## Calculated maximum gap near the Fermi level, outward shift of the neighbours and maximum shift of a host atom of point defects in crystals that contain phosphorus

The table lists maximum gap near the Fermi level, outward shift of the neighbours and maximum shift of a host atom for 6 point defects in crystals that contain phosphorus. All values were calculated with PBEsol in GPAW.

```
crystal        crystal structure                                                      defect  max. gap near the Fermi level (eV)  mean outward shift of neighbours (Å)  max. shift of a host atom (Å)
AlIn2As2P                   Imm2                         As-on-In antisite, cell of 30 atoms                               0.525                                 -0.02                            0.1
ZnGeP2                     I-42d                          P-on-Ge antisite, cell of 32 atoms                               0.732                                 -0.06                            0.1
Al3Tl3SbAs2P3               P31m  As-on-Tl antisite (next to 1 As and 3 P), cell of 36 atoms                               0.328                                 -0.06                            0.1
FePS3                          –                   P-on-Fe antisite, sheet, cell of 30 atoms                               0.245                                  0.15                            0.2
AlP                     wurtzite                                 P vacancy, cell of 35 atoms                               1.064                                 -0.22                            0.3
SiP                            –            P vacancy (site 1 of 3), sheet, cell of 35 atoms                               0.637                                 -0.16                            0.4
```

The P vacancy in AlP has the largest maximum gap near the Fermi level in the table, 1.064 eV. The smallest maximum gap near the Fermi level belongs to the P-on-Fe antisite in FePS3, with 0.245 eV. Where the outward shift of the neighbours is larger, the maximum gap near the Fermi level is mostly smaller. The As-on-In antisite in AlIn2As2P does not follow this. Its outward shift of the neighbours is larger than that of the As-on-Tl antisite in Al3Tl3SbAs2P3, -0.02 Å against -0.06 Å. Yet its maximum gap near the Fermi level is larger: 0.525 eV against 0.328 eV.